The elastic constant C11, maximum zone-centre phonon frequency without LO shift and density of crystals that contain silver

For this exercise, the elastic constant C11, maximum zone-centre phonon frequency without LO shift and density of 9 crystals that contain silver were calculated with PBEsol, using the unnamed code, and collected in the table below.

\begin{tabular}{lrrrr}
\hline
crystal & structure & C11 (GPa) & max. phonon at Γ, no LO shift (cm⁻¹) & density (g/cm³) \\
\hline
K5AgTe3 & P-62m & 23 & 146.46 & 2.980 \\
Cs3K2AgSb2 & R-3m & 30 & 182.57 & 4.293 \\
TiAl2Ag & P-6m2 & 187 & 330.49 & 5.421 \\
AlCu2AgTe4 & I-42m & 63 & 304.15 & 5.961 \\
Al4Ni3Ag & P4/mmm & 196 & 382.52 & 6.397 \\
Li4InAg2Bi & R3m & 89 & 331.39 & 6.558 \\
Ta2Al5Ag & P4/mmm & 202 & 320.66 & 7.780 \\
AlNiAg & I4mm & 169 & 298.69 & 7.902 \\
AlCu2Ag & F-43m & 138 & 263.16 & 8.075 \\
\hline
\end{tabular}

At one end of the range stood Ta2Al5Ag, with an elastic constant C11 of 202 GPa, the highest elastic constant C11 in the table. At the other end stood K5AgTe3, with 23 GPa. The table showed a tendency for the elastic constant C11 to be higher in crystals whose maximum zone-centre phonon frequency without LO shift was higher.

This did not hold for AlCu2AgTe4 and AlCu2Ag. Although the maximum zone-centre phonon frequency without LO shift was higher for AlCu2AgTe4 (304.15 cm⁻¹) than for AlCu2Ag (263.16 cm⁻¹), the elastic constant C11 of AlCu2AgTe4 (63 GPa) was lower than that of AlCu2Ag (138 GPa). For the 6 entries that contain aluminium, the mean elastic constant C11 came to 159 GPa, whereas the other entries gave 47 GPa.